Crystals that contain carbon: density of states near the Fermi level and Fermi velocity

Below are density of states near the Fermi level and Fermi velocity of 8 crystals that contain carbon. None of the values is measured. They were computed in GPAW with LDA. The structures were relaxed beforehand with r2SCAN. Mean atomic mass comes from the chemical formula, not from the calculations.

| crystal | structure | mean atomic mass (u) | DOS within 0.2 eV of the Fermi level (states/eV per atom) | mean Fermi velocity (×10⁵ m/s) |
|---|---|---|---|---|
| CrMoSiC | R3m | 47.01 | 0.867 | 3.01 |
| TiCrC2 | R-3m | 30.97 | 0.513 | 2.71 |
| TaNbC2 | P-6m2 | 74.47 | 0.435 | 6.19 |
| HfMoSiC | R3m | 78.63 | 0.362 | 3.35 |
| SnGeSiC | Pmm2 | 57.86 | 0.274 | 8.22 |
| YC2 | I4/mmm | 37.64 | 0.259 | 9.29 |
| GePb2C | R3m | 124.76 | 0.248 | 5.55 |
| SiC | Pmma | 20.05 | 0.209 | 7.69 |

Sorting by Fermi velocity roughly reverses the order by density of states near the Fermi level. The crystals with a higher Fermi velocity mostly show a lower density of states near the Fermi level. Compare SnGeSiC with GePb2C. The Fermi velocity of SnGeSiC is higher, at 8.22 ×10⁵ m/s against 5.55 ×10⁵ m/s. The density of states near the Fermi level of SnGeSiC is higher, at 0.274 states/eV per atom against 0.248 states/eV per atom. This breaks the trend. The tendency also breaks for YC2 and SiC. YC2 leads in Fermi velocity with 9.29 ×10⁵ m/s to 7.69 ×10⁵ m/s. Its density of states near the Fermi level of 0.259 states/eV per atom is nonetheless higher than the 0.209 states/eV per atom found for SiC. The Fermi velocity spans from 2.71 ×10⁵ m/s for TiCrC2 to 9.29 ×10⁵ m/s for YC2.